## Films with (100) faces and their calculated surface energy and density of states near the Fermi level

We have now completed r2SCAN calculations in VASP for 14 films with (100) faces, and the table below gives the resulting surface energy and density of states near the Fermi level for each of them.

| crystal | crystal structure | film | surface energy (J/m²) | DOS within 0.2 eV of the Fermi level (states/eV per atom) |
|---|---|---|---|---|
| PtRu(100) | Pmn2_1 | 6.8 Å | 2.62 | 1.38 |
| Rh2Ru5(100) | C2/m | 8.8 Å | 2.84 | 1.21 |
| Ta8Pt(100) | I4/mmm | 9.6 Å | 3.31 | 1.04 |
| LaMg2Zn2(100) | I4/mmm | 4.3 Å | 0.99 | 0.99 |
| W5Mo2(100) | Fmmm | 7.9 Å | 4.03 | 0.80 |
| TiPtSi2(100) | Pmn2_1 | 6.0 Å | 1.18 | 0.57 |
| La2SbTe3(100) | P4/nmm | 6.6 Å | 0.84 | 0.55 |
| GaNiIrBi(100) | Pmn2_1 | 7.8 Å | 0.96 | 0.51 |
| TiNbSi3Ge(100) | C2 | 4.2 Å | 1.54 | 0.46 |
| ThNi2P2(100) | P4/nmm | 8.1 Å | 1.23 | 0.44 |
| Cd(100) | I4/mmm | 13.4 Å | 0.54 | 0.33 |
| VO2(100) | Pnma | 4.6 Å | 0.61 | 0.28 |
| BaMgSi(100) | P4/nmm | 11.5 Å | 0.86 | 0.18 |
| Cu2SiTe3(100) | Imm2 | 8.4 Å | 0.31 | 0.16 |

Of all the entries, W5Mo2(100) shows the highest surface energy, namely 4.03 J/m², and Cu2SiTe3(100) the lowest, namely 0.31 J/m². On the whole, crystals with a higher density of states near the Fermi level also tend to have a higher surface energy, although the trend is not without exceptions.

This tendency does not hold everywhere. PtRu(100) has a higher density of states near the Fermi level than W5Mo2(100) (1.38 states/eV per atom against 0.80 states/eV per atom), yet its surface energy of 2.62 J/m² is lower than the 4.03 J/m² of W5Mo2(100). LaMg2Zn2(100) and TiNbSi3Ge(100) form a further exception: LaMg2Zn2(100) has the higher density of states near the Fermi level of the two (0.99 states/eV per atom against 0.46 states/eV per atom), yet its surface energy of 0.99 J/m² is lower than the 1.54 J/m² of TiNbSi3Ge(100). The mean surface energy of the 3 crystals that contain platinum is 2.37 J/m². The crystals that remain have a mean surface energy of 1.34 J/m².